# Computed distance to the site's neighbours and change in volume per atom of selected point defects in crystals that contain selenium

Using VASP 6.6.1 with N12, the distance to the site's neighbours and change in volume per atom of 9 point defects in crystals that contain selenium were calculated, and they are listed in the following table.

| crystal | crystal structure | defect | mean distance to neighbours (Å) | change in volume (%) |
|---|---|---|---|---|
| ZnCd5Se2S4 | Cm | Br-doped, cell of 24 atoms | 2.84 | 3.823 |
| Cu2ZnSnSe4 | I-42m | Bi-doped, cell of 40 atoms | 2.81 | 4.276 |
| ScInSe2 | R3m | Br-doped, cell of 28 atoms | 2.78 | 1.676 |
| HgSe | zinc blende | In-doped, cell of 32 atoms | 2.63 | 0.800 |
| Cu2HgSnSe4 | I-42m | In-doped, cell of 40 atoms | 2.59 | −0.193 |
| InAgSe2 | R-3m | Al-doped, cell of 28 atoms | 2.56 | −1.071 |
| MgZnSe2 | Cm | Al-doped, +0.8% biaxial strain in the (10-10) plane, cell of 32 atoms | 2.45 | 0.956 |
| Ga2CuAsSe2 | I-4m2 | Ge-doped, cell of 54 atoms | 2.39 | −0.044 |
| Cu2GeSe2S | Cmc2_1 | N-doped, cell of 36 atoms | 1.95 | −2.994 |

The distance to the site's neighbours ranges from 1.95 Å for N-doped Cu2GeSe2S to 2.84 Å for Br-doped ZnCd5Se2S4. As a tendency, the distance to the site's neighbours increases with the change in volume per atom, so crystals with a larger change in volume per atom mostly show a larger distance to the site's neighbours. An exception is Al-doped MgZnSe2, whose change in volume per atom of 0.956 % is larger than that of In-doped Cu2HgSnSe4 (−0.193 %), while its distance to the site's neighbours, 2.45 Å, is smaller than that of In-doped Cu2HgSnSe4, 2.59 Å.